## Results: electron affinity, mean nearest-neighbour distance and surface energy of films with (110) faces

Below are the electron affinity, mean nearest-neighbour distance and surface energy of 19 films with (110) faces. Every value was computed with r2SCAN using VASP.

| crystal | crystal structure | film | electron affinity (eV) | mean nearest-neighbour distance (Å) | surface energy (J/m²) |
|---|---|---|---|---|---|
| SiO2(110) | I-42d | 8.8 Å | 4.12 | 1.583 | 2.197 |
| BP(110) | zinc blende | 19.2 Å | 5.05 | 1.945 | 2.099 |
| ScN(110) | zinc blende | 8.6 Å | 1.94 | 2.059 | 1.726 |
| LiInO2(110) | I4_1/amd | 7.7 Å | 3.57 | 2.037 | 1.686 |
| MgO(110) | zinc blende | 6.5 Å | 2.32 | 1.905 | 1.540 |
| HfSiO4(110) | I4_1/amd | 4.6 Å | 3.61 | 1.721 | 1.532 |
| ZrHfO4(110) | I4_1/a | 7.1 Å | 2.04 | 2.012 | 1.230 |
| YPtBi(110) | half-Heusler | 4.8 Å | 3.38 | 2.712 | 1.049 |
| LiF(110) | rock salt | 4.3 Å | 0.66 | 1.940 | 1.019 |
| CaSe(110) | rock salt | 12.5 Å | 2.30 | 2.894 | 0.895 |
| AlAs(110) | zinc blende | 14.1 Å | 4.40 | 2.440 | 0.865 |
| Mg2Si(110) | antifluorite | 4.5 Å | 3.03 | 2.667 | 0.826 |
| AlSb(110) | zinc blende | 17.6 Å | 4.12 | 2.666 | 0.655 |
| GaCuS2(110) | I-42d | 5.6 Å | 4.44 | 2.228 | 0.540 |
| InSb(110) | zinc blende | 11.5 Å | 3.90 | 2.827 | 0.450 |
| CdSe(110) | zinc blende | 10.9 Å | 4.31 | 2.617 | 0.366 |
| AgInTe2(110) | I-42d | 4.5 Å | 3.68 | 2.722 | 0.258 |
| RbBr(110) | rock salt | 7.4 Å | 1.28 | 3.411 | 0.235 |
| Cs2PtF6(110) | Fm-3m | 6.3 Å | 3.65 | 2.199 | 0.165 |

Of all the entries, BP(110) comes out with the largest electron affinity (5.05 eV) and LiF(110) with the smallest electron affinity (0.66 eV). The table shows no clear relationship between the surface energy and the electron affinity.